The following table covers 7 crystals of space group R-3m. The formation energy, band gap, shear modulus and maximum atomic spin moment given there were calculated in the unnamed code with PBE.

```
crystal     formation energy (eV/atom)  band gap (eV)  shear modulus (GPa)  max. spin moment of an atom (μB)
Ni3Ru                             0.11          0.000               104.67                              0.56
Ti2MnB6                          -0.74          0.000               204.66                              2.17
Li2Mn3CdO8                       -1.74          0.932                47.85                              2.47
Zn2CrAl3S8                       -0.97          1.399                45.31                              2.64
CrAl3Cd2S8                       -0.91          1.447                34.14                              2.68
Cr3AlCd2S8                       -0.79          0.768                33.17                              2.71
InFe2Co4Sb                        0.05          0.000                56.63                              2.95
```

The shear modulus and the band gap tend to move in opposite directions: crystals with a higher shear modulus mostly show a smaller band gap. For Zn2CrAl3S8 and Cr3AlCd2S8 the tendency is reversed. The shear modulus is 45.31 GPa for Zn2CrAl3S8 and 33.17 GPa for Cr3AlCd2S8, while the band gap is 1.399 eV and 0.768 eV, so that the band gap of Zn2CrAl3S8 is larger despite its higher shear modulus. The mean shear modulus is 37.54 GPa for the 3 crystals that contain sulfur, against 103.45 GPa for the rest. The shear modulus is highest for Ti2MnB6 and lowest for Cr3AlCd2S8, at 204.66 GPa and 33.17 GPa.